## Density of states near the Fermi level and work function for a set of films that contain gold

The table below lists the density of states near the Fermi level and work function of 9 films that contain gold, as calculated with PBE in VASP 6.6.1.

| crystal | crystal structure | film | DOS within 0.2 eV of the Fermi level (states/eV per atom) | work function (eV) |
|---|---|---|---|---|
| Mg3Au(0001) | P6_3/mmc | 12.8 Å | 0.343 | 3.323 |
| CoAuSe4(010) | P2_1/c | 12.0 Å | 0.567 | 5.059 |
| Ti2AuPt(100) | – | 9 Å, Au at the surface | 1.260 | 4.549 |
| Ba2AuPtAs2(11-20) | P-6m2 | 6.7 Å | 0.765 | 3.371 |
| CuAuSb2(10-10) | P-3m1 | 15.1 Å | 0.334 | 4.351 |
| Cu5Au(001) | – | 13 Å, Cu at the surface | 0.306 | 4.736 |
| AuPdSn8(010) | C222 | 11.7 Å | 0.454 | 4.007 |
| Ga4Au3Sn8(001) | – | 10 Å, Ga at the surface | 0.501 | 4.047 |
| Cu2Au2SiSn3(010) | – | 11 Å, Si at the surface | 0.477 | 4.699 |

The density of states near the Fermi level is highest for Ti2AuPt(100), which reaches 1.260 states/eV per atom, and lowest for Cu5Au(001), which has 0.306 states/eV per atom. For these crystals, knowing the work function tells us little about the density of states near the Fermi level. With work functions of 3.323 eV and 3.371 eV, Mg3Au(0001) and Ba2AuPtAs2(11-20) are almost alike in this respect, yet the density of states near the Fermi level is 0.343 states/eV per atom for the one and 0.765 states/eV per atom for the other.